# C-axis products of resistivity and mean free path of crystals of three elements from calculation

Calculations with Quantum ESPRESSO 7.5 at the PBEsol level yielded the c-axis products of resistivity and mean free path reported below for 7 crystals of three elements. Unlike the other columns, the mean atomic mass was obtained from the formula rather than from the calculations.

```json
[
  {"crystal": "CaAl2Si2 (P-3m1)", "c-axis product of resistivity and mean free path (×10⁻¹⁶ Ω m²)": 67.24, "mean atomic mass (u)": 30},
  {"crystal": "NbCo2Cu (P4/mmm)", "c-axis product of resistivity and mean free path (×10⁻¹⁶ Ω m²)": 19.19, "mean atomic mass (u)": 69},
  {"crystal": "TiRu2Ge (P4/mmm)", "c-axis product of resistivity and mean free path (×10⁻¹⁶ Ω m²)": 44.28, "mean atomic mass (u)": 81},
  {"crystal": "InCuPd2 (P3m1)", "c-axis product of resistivity and mean free path (×10⁻¹⁶ Ω m²)": 15.30, "mean atomic mass (u)": 98},
  {"crystal": "CuPd2Sb (P3m1)", "c-axis product of resistivity and mean free path (×10⁻¹⁶ Ω m²)": 18.74, "mean atomic mass (u)": 100},
  {"crystal": "TaNbSi (P3m1)", "c-axis product of resistivity and mean free path (×10⁻¹⁶ Ω m²)": 15.71, "mean atomic mass (u)": 101},
  {"crystal": "Ta2CuIr (I4/mmm)", "c-axis product of resistivity and mean free path (×10⁻¹⁶ Ω m²)": 9.01, "mean atomic mass (u)": 154}
]
```

Across the table, the mean atomic mass generally runs opposite to the c-axis product of resistivity and mean free path: where the c-axis product of resistivity and mean free path is larger, the mean atomic mass is usually lower. This trend does not hold for every pair, however. Of TiRu2Ge and NbCo2Cu, TiRu2Ge has the larger c-axis product of resistivity and mean free path (44.28 ×10⁻¹⁶ Ω m² against 19.19 ×10⁻¹⁶ Ω m²), yet its mean atomic mass (81 u) is higher than that of NbCo2Cu (69 u). For the 4 crystals that contain copper, the mean c-axis product of resistivity and mean free path amounts to 15.56 ×10⁻¹⁶ Ω m², whereas the other crystals have a mean of 42.41 ×10⁻¹⁶ Ω m².